This memo covers 16 films that contain carbon. Their mean nearest-neighbour distance and surface energy were calculated with MACE 0.3.16 using MACE-MPA-0, and the results are tabulated below.

\begin{tabular}{lrrrr}
\hline
crystal & crystal structure & film & mean nearest-neighbour distance (Å) & surface energy (J/m²) \\
\hline
Hf2CN(110) & P4/mmm & 9.2 Å & 2.229 & 1.8 \\
TiNbAlC(11-20) & P-6m2 & 7.7 Å & 2.255 & 2.3 \\
In2CO(11-20) & P3m1 & 3.7 Å & 2.101 & 0.8 \\
Ti3CN2(001) & Immm & 4.5 Å & 2.087 & 3.0 \\
LuNi2B2C(100) & I4/mmm & 5.2 Å & 1.832 & 2.1 \\
TiNb2CN2(110) & I4mm & 6.6 Å & 2.117 & 1.4 \\
VC(11-20) & WC type & 7.0 Å & 2.031 & 3.1 \\
ZrTa2C3(001) & I4/mmm & 13.5 Å & 2.193 & 2.1 \\
CrMoCN(11-20) & P3m1 & 7.0 Å & 1.982 & 2.2 \\
NbMnC2(10-10) & P6\_3/mmc & 7.3 Å & 1.928 & 1.2 \\
Si5C(100) & Imm2 & 7.1 Å & 2.028 & 1.1 \\
ZrTa4C5(010) & Immm & 9.0 Å & 2.179 & 2.0 \\
Zr3C2N(10-10) & P-31m & 9.7 Å & 2.236 & 2.6 \\
HfTa2Mo2C5(110) & C2/m & 5.9 Å & 2.059 & 2.7 \\
Hf2InC(10-10) & P6\_3/mmc & 14.4 Å & 2.454 & 2.1 \\
ZrHfCN(11-20) & R3m & 9.7 Å & 2.187 & 2.8 \\
\hline
\end{tabular}

The largest mean nearest-neighbour distance belongs to Hf2InC(10-10) (2.454 Å) and the smallest to LuNi2B2C(100) (1.832 Å). For this set of crystals, knowing the mean nearest-neighbour distance gives little guide to the surface energy. In2CO(11-20) and Ti3CN2(001) are almost level on mean nearest-neighbour distance, at 2.101 Å and 2.087 Å, yet the surface energy is 0.8 J/m² for the one and 3.0 J/m² for the other.